# Gap between filled and empty levels, maximum shift of a host atom, defect formation energy and outward shift of the neighbours for point defects in crystals that contain selenium

The table lists 9 point defects in crystals that contain selenium. For each, it gives the gap between filled and empty levels, maximum shift of a host atom, defect formation energy and outward shift of the neighbours. The values were calculated with PBEsol in VASP.

\begin{tabular}{lrrrrrr}
\hline
crystal & crystal structure & defect & gap between filled and empty levels (eV) & max. shift of a host atom (Å) & defect formation energy (eV) & mean outward shift of neighbours (Å) \\
\hline
RbMg2AsSe & I-4m2 & As vacancy, −1\% biaxial strain in the (001) plane, cell of 24 atoms & 0.000 & 0.832 & 2.569 & 0.204 \\
K2Se & I4/mmm & Se vacancy, +1.5\% biaxial strain in the (001) plane, cell of 23 atoms & 0.549 & 0.108 & 0.524 & 0.108 \\
CdPb3Te2Se2 & R-3m & Te-on-Se antisite, cell of 32 atoms & 0.411 & 0.113 & 0.435 & 0.092 \\
GaInAg2Se4 & C2 & Se-on-In antisite, +2.4\% biaxial strain in the (110) plane, cell of 32 atoms & 0.055 & 0.352 & 2.619 & 0.086 \\
Cd2SeS & P3m1 & Se-on-S antisite, cell of 36 atoms & 0.666 & 0.100 & 0.113 & 0.086 \\
Hg3Te2Se & P3m1 & Hg-on-Te antisite (site 2 of 2), cell of 24 atoms & 0.017 & 0.324 & 1.347 & 0.046 \\
BiSbSe3 & – & Bi vacancy, sheet, cell of 34 atoms & 0.000 & 0.137 & 2.966 & 0.011 \\
Zn3Cd3Se5S & P3m1 & S-on-Se antisite (site 2 of 5), cell of 36 atoms & 0.606 & 0.096 & -0.260 & -0.092 \\
ZnCdTeSe & P3m1 & Cd vacancy, cell of 35 atoms & 0.000 & 0.241 & 2.675 & -0.240 \\
\hline
\end{tabular}

The 4 crystals that contain cadmium had a mean gap between filled and empty levels of 0.421 eV. The others averaged 0.124 eV. Gap between filled and empty levels and defect formation energy tended to move in opposite directions. A larger gap between filled and empty levels usually came with a lower defect formation energy. The tendency failed for the Se vacancy in K2Se and the Te-on-Se antisite in CdPb3Te2Se2. The Se vacancy in K2Se had a larger gap between filled and empty levels (0.549 eV against 0.411 eV). But its defect formation energy of 0.524 eV was higher than the 0.435 eV of the Te-on-Se antisite in CdPb3Te2Se2. The defect energies were for neutral defects, with atoms exchanged with the pure elements.